Each of the 15 sheets that contain cadmium in this table has its electron affinity and band gap from a PBE+D3(BJ) calculation run in VASP 6.6.1.

```
crystal                     form  electron affinity (eV)  band gap (eV)
ZnCd3Cl8            single layer                     3.9           3.99
ZnCdCl4                 3 layers                     3.9           3.85
CdF2                single layer                     5.0           3.84
MgCdBr2Cl2          single layer                     3.6           3.63
CdI2O6              single layer                     2.9           3.48
CdBr2               single layer                     3.9           3.28
CdBiClO2                2 layers                     4.0           3.03
MgCdH4O4                2 layers                     1.6           2.46
ZnCdP2S6                2 layers                     4.0           2.11
TiCdCl6             single layer                     5.8           2.03
CdGeI4                  2 layers                     4.0           1.87
CdH2O2                  3 layers                     2.5           1.86
Sc2CdSe4    parallel, Se over Sc                     4.1           1.33
ZnCd3Se4                5 layers                     4.8           0.93
Cd2AsI              single layer                     3.9           0.34
```

Of all the crystals listed, ZnCd3Cl8 has the largest band gap (3.99 eV) and Cd2AsI the smallest band gap (0.34 eV). There is no obvious trend linking band gap to electron affinity among these crystals. Those that contain chlorine, 5 in all, reach a mean band gap of 3.31 eV, while the remaining crystals average 2.15 eV.